**Change in volume per atom and substitution energy computed for a set of point defects in crystals that contain niobium**

What follows are 11 point defects in crystals that contain niobium with their change in volume per atom and substitution energy. Every value comes from our own r2SCAN+D3(BJ) calculations in the unnamed code.

```json
[
  {"crystal": "NbSe2", "crystal structure": "P6_3/mmc", "defect": "P-doped, cell of 54 atoms", "change in volume (%)": 0.350, "substitution energy (eV)": 0.856},
  {"crystal": "ZrHf3Nb4N8", "crystal structure": "P-6m2", "defect": "O-doped, cell of 32 atoms", "change in volume (%)": 0.191, "substitution energy (eV)": -1.142},
  {"crystal": "NbW2MoSe8", "crystal structure": "P3m1", "defect": "Sb-doped, cell of 48 atoms", "change in volume (%)": 2.114, "substitution energy (eV)": 4.445},
  {"crystal": "HfNb3O6", "crystal structure": "R-3", "defect": "Se-doped, cell of 40 atoms", "change in volume (%)": 2.328, "substitution energy (eV)": 4.654},
  {"crystal": "NbS2", "crystal structure": "P6_3/mmc", "defect": "As-doped, cell of 24 atoms", "change in volume (%)": -0.676, "substitution energy (eV)": 1.945},
  {"crystal": "NbW2MoS8", "crystal structure": "Pmm2", "defect": "As-doped, cell of 48 atoms", "change in volume (%)": 0.163, "substitution energy (eV)": 2.071},
  {"crystal": "LiNbO3", "crystal structure": "R3c", "defect": "Br-doped, cell of 40 atoms", "change in volume (%)": 5.580, "substitution energy (eV)": 5.020},
  {"crystal": "Nb2WMoS8", "crystal structure": "Pmm2", "defect": "P-doped, cell of 24 atoms", "change in volume (%)": -0.357, "substitution energy (eV)": 2.056},
  {"crystal": "NbGaO4", "crystal structure": "C2/m", "defect": "S-doped, cell of 36 atoms", "change in volume (%)": 3.167, "substitution energy (eV)": 4.125},
  {"crystal": "Nb3In", "crystal structure": "Pm-3n", "defect": "Ge-doped, cell of 32 atoms", "change in volume (%)": -1.015, "substitution energy (eV)": -1.162},
  {"crystal": "K3Ta2NbO9", "crystal structure": "P4/mmm", "defect": "Cl-doped, cell of 60 atoms", "change in volume (%)": 1.977, "substitution energy (eV)": 3.255}
]
```

No crystal in the table has a change in volume per atom above that of Br-doped LiNbO3 (5.580 %) or below that of Ge-doped Nb3In (-1.015 %). There is a rough trend in the table: a larger change in volume per atom mostly comes with a higher substitution energy. For P-doped NbSe2 and As-doped NbW2MoS8 the rule breaks down. The change in volume per atom is 0.350 % for P-doped NbSe2 and 0.163 % for As-doped NbW2MoS8, while the substitution energy is 0.856 eV for P-doped NbSe2 and 2.071 eV for As-doped NbW2MoS8, so the substitution energy of P-doped NbSe2 is lower. The mean change in volume per atom is 3.263 % among the 4 crystals that contain oxygen and 0.110 % among the rest.